# Minimum direct gaps for a set of crystals of space group Fm-3m that contain chlorine

The following table gathers 6 crystals of space group Fm-3m that contain chlorine, together with their minimum direct gaps as calculated at the SCAN level in VASP 6.6.1. Before these calculations, all structures were relaxed with a different method, r2SCAN. The mean atomic mass is included for comparison. It follows from the formula rather than from any calculation.

```
crystal     minimum direct gap (eV)  mean atomic mass (u)
Rb2PdCl6                        1.5                 54.45
Ag2PtCl6                        1.7                 69.28
K2PtCl6                         2.1                 54.00
Rb2PtCl6                        2.2                 64.30
Na3YCl6                         4.6                 37.06
Cs2LiLaCl6                      5.3                 62.44
```

As for the minimum direct gap, the two ends of the range are marked by Cs2LiLaCl6 with 5.3 eV and by Rb2PdCl6 with 1.5 eV. Knowing the minimum direct gap of a crystal here tells you little about its mean atomic mass, since the two show no clear connection.